**Calculated values of work function and density of states near the Fermi level across films that contain zinc**

Using the unnamed code at the r2SCAN level, we calculated the work function and density of states near the Fermi level of 11 films that contain zinc. The results are tabulated below. All structures were first relaxed with PBE and then used unchanged in the calculations.

```
crystal,crystal structure,film,work function (eV),DOS within 0.2 eV of the Fermi level (states/eV per atom)
Mg3Zn4Cu2O9(010),–,"15 Å, Cu at the surface",5.6,0.09
ZnPd(101),P4/mmm,4.4 Å,4.6,0.30
Zn2Cu5(11-20),R-3m,3.9 Å,4.1,0.35
Zn2NiPd(110),Pmmm,6.5 Å,4.7,0.37
MnZnPd4(010),P2_1/m,4.1 Å,4.7,0.38
Na2Zn(101),I4/mcm,4.5 Å,2.6,0.43
ZnCuS2(11-20),P3m1,7.5 Å,6.0,0.45
ZnPb(110),CsCl type,7.8 Å,4.1,0.50
ZnAgPt2(110),P4/mmm,6.1 Å,4.9,0.52
LaZnNiSi(100),Cmmm,6.2 Å,3.7,0.60
ZnCu2PbS4(100),I-4,13.9 Å,5.6,0.63
```

ZnCu2PbS4(100) tops the table for density of states near the Fermi level with 0.63 states/eV per atom, while Mg3Zn4Cu2O9(010) comes last with 0.09 states/eV per atom. The density of states near the Fermi level does not appear to follow the work function in any consistent way here.